This entry covers 9 sheets that contain bismuth. Their minimum direct gap, effective electron mass and electron affinity were calculated with PBE+D3(BJ), using GPAW 26.7.0.

```
crystal                 form  minimum direct gap (eV)  electron mass (mₑ)  electron affinity (eV)
BiI3            single layer                     2.68               0.371                   3.893
BiSbI6          single layer                     2.47               0.367                   3.897
CaBiS2F         single layer                     0.73               0.108                   4.160
Bi2Te3              3 layers                     0.45               0.082                   4.433
Bi2Te2S             3 layers                     0.43               0.079                   4.577
BiSb3Te2Se4     single layer                     1.15               0.104                   4.620
Bi2TeSe2            3 layers                     0.63               0.092                   4.795
Al2Cu2Bi2S3Cl8      2 layers                     1.29               0.503                   4.913
Bi2Se3          single layer                     1.28               0.113                   4.977
```

Of all entries, Al2Cu2Bi2S3Cl8 shows the largest effective electron mass (0.503 mₑ). The smallest effective electron mass belongs to Bi2Te2S (0.079 mₑ). The minimum direct gap and the effective electron mass tend to rise together. Some crystals do not follow this.

Compare BiI3 with Al2Cu2Bi2S3Cl8. The minimum direct gap of BiI3 is larger, at 2.68 eV versus 1.29 eV. Its effective electron mass, at 0.371 mₑ versus 0.503 mₑ, is smaller all the same. A similar minimum direct gap does not mean a similar effective electron mass. Al2Cu2Bi2S3Cl8 has 1.29 eV and 0.503 mₑ, while Bi2Se3 has 1.28 eV and 0.113 mₑ.